Listed here are 21 crystals that contain titanium with their Fermi velocities. The values come from calculations with PBEsol, run in Quantum ESPRESSO. The crystal structures had been relaxed with PBE before these calculations. Mean atomic masses in the table come directly from the formulas, not from the calculations.

| crystal | structure | mean atomic mass (u) | mean Fermi velocity (×10⁵ m/s) |
|---|---|---|---|
| TiCrH | Amm2 | 33.62 | 3.263 |
| TiRu | CsCl type | 74.47 | 7.104 |
| TiCo | CsCl type | 53.40 | 2.993 |
| TiAl2Cu | R3m | 41.34 | 3.126 |
| ZrTiC2 | R-3m | 40.78 | 5.447 |
| TiAlCoIr | Pmmm | 81.50 | 3.658 |
| TiWN2 | R-3m | 64.93 | 5.891 |
| TiNbC2 | R-3m | 41.20 | 6.049 |
| TiAl2Ag | R3m | 52.43 | 2.923 |
| ZrTiN2 | P4/mmm | 41.78 | 7.119 |
| TiTe | NiAs type | 87.73 | 2.032 |
| TiCoCu2 | Pmmm | 58.47 | 3.042 |
| TiAl | P4/mmm | 37.42 | 3.691 |
| TiMoN2 | P-6m2 | 42.96 | 2.564 |
| TiGe | P6_3/mmc | 60.25 | 3.071 |
| HfTiBN | R3m | 62.79 | 4.167 |
| TiAlAgRu | F-43m | 70.95 | 3.675 |
| TiTaSiC | R3m | 67.23 | 4.083 |
| TiTaRu2 | P4/mmm | 107.74 | 3.115 |
| TiNbCN | R3m | 41.70 | 6.195 |
| TiMoN2 | P-3m1 | 42.96 | 3.598 |

The Fermi velocity ranges from 2.032 ×10⁵ m/s for TiTe to 7.119 ×10⁵ m/s for ZrTiN2. In this set, the Fermi velocity does not follow the mean atomic mass in any recognizable way. The 4 crystals that contain carbon have a mean Fermi velocity of 5.444 ×10⁵ m/s. The others average 3.825 ×10⁵ m/s. Close in mean atomic mass at 41.34 u and 41.70 u, TiAl2Cu and TiNbCN stand well apart in Fermi velocity, at 3.126 ×10⁵ m/s and 6.195 ×10⁵ m/s.